This brief collects calculated values of Drude plasma energy, c-axis product of resistivity and mean free path, lattice parameter a and formation energy for 7 crystals of space group P4/mmm that contain oxygen. All calculations were done with r2SCAN in the unnamed code.

| crystal | Drude plasma energy (eV) | c-axis product of resistivity and mean free path (×10⁻¹⁶ Ω m²) | a (Å) | formation energy (eV/atom) |
|---|---|---|---|---|
| Lu2Y2O | 3.46 | 13.13 | 5.09 | -1.17 |
| Y2Sc2O | 3.33 | 11.41 | 5.09 | -1.24 |
| La2Y2O | 3.94 | 13.31 | 4.80 | -1.17 |
| Zr2Hf2O | 4.72 | 11.07 | 4.49 | -1.14 |
| SrAgO2 | 4.53 | 789.48 | 4.20 | -1.67 |
| SrCuO2 | 4.12 | 2224.33 | 3.91 | -1.93 |
| CaCuO2 | 4.36 | 958.70 | 3.83 | -1.99 |

The c-axis product of resistivity and mean free path is largest for SrCuO2 and smallest for Zr2Hf2O, with values of 2224.33 ×10⁻¹⁶ Ω m² and 11.07 ×10⁻¹⁶ Ω m². Crystals with a higher formation energy tend to have a smaller c-axis product of resistivity and mean free path. The trend does not hold for La2Y2O and Y2Sc2O. Although La2Y2O has a higher formation energy (-1.17 eV/atom versus -1.24 eV/atom), its c-axis product of resistivity and mean free path is larger, at 13.31 ×10⁻¹⁶ Ω m² compared with 11.41 ×10⁻¹⁶ Ω m².